The table lists 15 films with (001) faces with their band gap, electron affinity and ionisation energy, calculated with HSEsol in VASP 6.6.1. Relaxation of the structures had been done with PBE in advance.

```
crystal        crystal structure                     film  band gap (eV)  electron affinity (eV)  ionisation energy (eV)
SnTe(001)              rock salt                   16.0 Å          0.575                    3.92                   4.500
YScN2(001)                     –    9 Å, Y at the surface          0.995                    1.85                   2.849
Ge5Sn(001)                  C2/m         10.7 Å, H-capped          1.083                    3.92                   4.998
ScInN2(001)                    –   9 Å, In at the surface          1.208                    3.31                   4.517
Si(001)                  diamond         13.7 Å, H-capped          1.614                    3.73                   5.349
SnO2(001)                 rutile                    4.9 Å          1.844                    5.68                   7.525
Sr3Mn2O5(001)                  –  13 Å, Mn at the surface          1.970                    4.22                   6.185
SiGe(001)                   Pnma          3.4 Å, H-capped          2.119                    3.18                   5.303
MgGeO3(001)                 C2/c                   10.3 Å          3.749                    4.17                   7.920
ZrTiO4(001)                 P2/c                   10.3 Å          3.777                    3.50                   7.274
TiO2(001)               P4_2/mnm                    5.9 Å          4.210                    3.77                   7.977
HfO2(001)                 rutile                    8.1 Å          4.621                    1.77                   6.388
MgHf2O5(001)                Cmcm                   10.5 Å          4.962                    1.65                   6.614
MgO(001)               rock salt                   17.0 Å          5.041                    1.42                   6.464
SiO2(001)               P4_12_12                   12.4 Å          5.376                    4.01                   9.389
```

SiO2(001) has the highest ionisation energy (9.389 eV) and YScN2(001) the lowest ionisation energy (2.849 eV). Crystals with a higher ionisation energy mostly have a larger band gap as well. An exception is SnO2(001): its ionisation energy is higher than that of HfO2(001) (7.525 eV against 6.388 eV), yet its band gap is smaller (1.844 eV against 4.621 eV). Averaged over the 9 crystals that contain oxygen, the ionisation energy is 7.304 eV. Over the remaining crystals it is 4.586 eV.